Longitudinal speed of sound and bulk modulus across a set of crystals of space group C2/m

For 8 crystals of space group C2/m we list here the longitudinal speed of sound and bulk modulus, which were obtained from calculations with PBEsol, carried out in Quantum ESPRESSO 7.5.

| crystal | longitudinal speed of sound (km/s) | bulk modulus (GPa) |
|---|---|---|
| Mg5ZnSe6 | 5.20 | 67.48 |
| Pb2SeS | 3.49 | 56.79 |
| Na | 3.30 | 7.75 |
| Al2InCu3O6 | 6.66 | 165.56 |
| Na3YIn2S6 | 4.85 | 49.67 |
| Ca2CdC3N6 | 5.87 | 80.92 |
| CoSi | 7.48 | 232.30 |
| Mg2ZnCdS4 | 5.84 | 83.50 |

Of the crystals listed, CoSi has the highest bulk modulus, 232.30 GPa, and Na the lowest, at 7.75 GPa. The longitudinal speed of sound and the bulk modulus tend to go together: where the longitudinal speed of sound is higher, the bulk modulus is mostly higher as well. Compare Na3YIn2S6 and Pb2SeS. Although the longitudinal speed of sound of Na3YIn2S6 is higher (4.85 km/s against 3.49 km/s), its bulk modulus (49.67 GPa) is lower than the 56.79 GPa of Pb2SeS.